This table lists the volume per atom, shear modulus and longitudinal speed of sound of 11 crystals that contain vanadium, calculated with PET-MAD-S 1.6+D3(BJ) in UPET 0.3.1.

| crystal | volume per atom (Å³) | shear modulus (GPa) | longitudinal speed of sound (km/s) |
|---|---|---|---|
| V2AuSbO7 (C2) | 14.28 | 24 | 3.45 |
| VAgO3 (Fd-3m) | 11.84 | 36 | 5.88 |
| NbVO5 (Pmn2_1) | 13.04 | 40 | 6.46 |
| V4AlGaBi2O16 (P1) | 11.30 | 43 | 5.00 |
| V2AlBiO8 (P-1) | 11.17 | 45 | 5.14 |
| TaNb2VO10 (P1) | 13.35 | 49 | 6.18 |
| TaVCdO6 (P-1) | 12.39 | 51 | 5.26 |
| Li2VBiO6 (R3) | 10.14 | 62 | 5.70 |
| VAlC2 (R3m) | 11.64 | 67 | 8.50 |
| V2CdO6 (Fm-3m) | 11.19 | 101 | 8.35 |
| SrV2O6 (Fm-3m) | 11.48 | 134 | 9.20 |

Of the crystals listed, SrV2O6 has the highest shear modulus (134 GPa) and V2AuSbO7 the lowest (24 GPa). Across the table, the longitudinal speed of sound mostly rises with the shear modulus, though not in every case.

One case that departs from this is TaVCdO6, whose shear modulus of 51 GPa exceeds the 40 GPa of NbVO5, while its longitudinal speed of sound of 5.26 km/s is lower than the 6.46 km/s of NbVO5. V2AlBiO8 and VAgO3 also do not follow the tendency. The shear modulus of V2AlBiO8 is 45 GPa and that of VAgO3 is 36 GPa, so V2AlBiO8 has the higher shear modulus. Its longitudinal speed of sound, however, is 5.14 km/s, which is lower than the 5.88 km/s of VAgO3.